**Calculated elastic constant C44, lattice parameter c and longitudinal speed of sound, crystals of the NiAs type**

For 12 crystals of the NiAs type I ran MACE-MPA-0 calculations in MACE. The table gives the resulting elastic constant C44, lattice parameter c and longitudinal speed of sound.

| crystal | C44 (GPa) | c (Å) | longitudinal speed of sound (km/s) |
|---|---|---|---|
| TiAl | 86 | 9.208 | 7.018 |
| CoRu | 113 | 8.317 | 6.292 |
| NbSe | 128 | 7.150 | 5.852 |
| CoCu | 56 | 8.462 | 5.452 |
| AlAs | 37 | 6.161 | 5.290 |
| NiPd | 67 | 8.482 | 5.102 |
| FePd | 53 | 8.720 | 5.091 |
| NiSe | 21 | 5.256 | 4.402 |
| PdSb | 35 | 5.596 | 3.920 |
| PtSb | 24 | 5.554 | 3.631 |
| PtBi | 30 | 5.588 | 3.111 |
| PtPb | 29 | 5.576 | 2.833 |

Crystals with a higher elastic constant C44 mostly have a higher longitudinal speed of sound too. Compare PtBi and NiSe. The elastic constant C44 of PtBi is higher (30 GPa against 21 GPa), but its longitudinal speed of sound, 3.111 km/s, is lower than that of NiSe, 4.402 km/s. I see one more departure in NbSe and TiAl. Although NbSe has the higher elastic constant C44 at 128 GPa (TiAl: 86 GPa), the longitudinal speed of sound of NbSe is lower, at 5.852 km/s compared with 7.018 km/s for TiAl. Averaged over the 3 crystals that contain platinum, the elastic constant C44 is 28 GPa. For the others it is 66 GPa.